## A comparison of formation energy, lattice parameter a and density across crystals of space group P-43m

Calculations with PBEsol+D3(BJ) in SIESTA provide the formation energy, lattice parameter a and density of the 18 crystals of space group P-43m shown in the table below.

| crystal | formation energy (eV/atom) | a (Å) | density (g/cm³) |
|---|---|---|---|
| Si3SnC4 | 0.057 | 4.517 | 4.5 |
| Li4SO | −1.414 | 4.647 | 1.3 |
| SiSn3C4 | 0.567 | 4.858 | 6.3 |
| Au4SO | 0.253 | 4.898 | 11.8 |
| Ag4SO | 0.103 | 4.958 | 6.5 |
| Na5Li3O4 | −1.524 | 5.185 | 2.4 |
| Li3SbO4 | −1.362 | 5.340 | 2.3 |
| Na7LiO4 | −1.440 | 5.363 | 2.5 |
| Zn4SeS3 | −0.706 | 5.421 | 4.6 |
| AlGa3P4 | −0.393 | 5.426 | 3.7 |
| Al3GaP4 | −0.465 | 5.439 | 2.8 |
| In3BP4 | −0.029 | 5.519 | 4.7 |
| Ga3AlAs4 | −0.308 | 5.652 | 4.9 |
| GaAl3As4 | −0.358 | 5.658 | 4.1 |
| GaIn3P4 | −0.179 | 5.751 | 4.7 |
| Zn4Te3Se | −0.215 | 5.961 | 5.7 |
| Cs4SeS4 | −0.987 | 6.795 | 3.9 |
| Na5Li3Te4 | −0.927 | 6.866 | 3.3 |

The density and the formation energy rise together in most cases, though not in every pair of crystals. Ga3AlAs4 departs from this trend. Its density is higher than that of Si3SnC4 (4.9 g/cm³ against 4.5 g/cm³), yet its formation energy is lower (−0.308 eV/atom against 0.057 eV/atom).